Calculated shear modulus, formation energy, maximum zone-centre phonon frequency without LO shift and bulk modulus of crystals that contain iron

Calculated values of shear modulus, formation energy, maximum zone-centre phonon frequency without LO shift and bulk modulus are reported here for 8 crystals that contain iron. All calculations used PET-OMat-S as implemented in UPET 0.3.1.

```
crystal     structure  shear modulus (GPa)  formation energy (eV/atom)  max. phonon at Γ, no LO shift (cm⁻¹)  bulk modulus (GPa)
TiVMnFe          P4mm                95.26                     −0.3297                                   371              198.87
Hf3Fe8W          P3m1                67.19                     −0.2100                                   335              123.07
Fe2Co7Pt         P3m1                53.13                      0.0515                                   277              159.54
Mn3FeNi4       P4/mmm                55.53                     −0.0332                                   256              145.21
Fe3Te4           C2/m                43.27                     −0.0316                                   250               73.02
MnFe3            C2/m                64.13                      0.0731                                   249               72.37
TiFe        CsCl type                93.75                     −0.4245                                   235              183.23
MnFePd3Pt3       Amm2                68.21                     −0.2433                                   208              172.86
```

Formation energy and shear modulus tend to move in opposite directions here. Crystals with a higher formation energy mostly show a lower shear modulus. Compared with Fe3Te4, MnFe3 has a higher formation energy (0.0731 eV/atom against −0.0316 eV/atom) but a higher shear modulus (64.13 GPa against 43.27 GPa), contrary to the tendency. The shear modulus ranges from 43.27 GPa for Fe3Te4 to 95.26 GPa for TiVMnFe.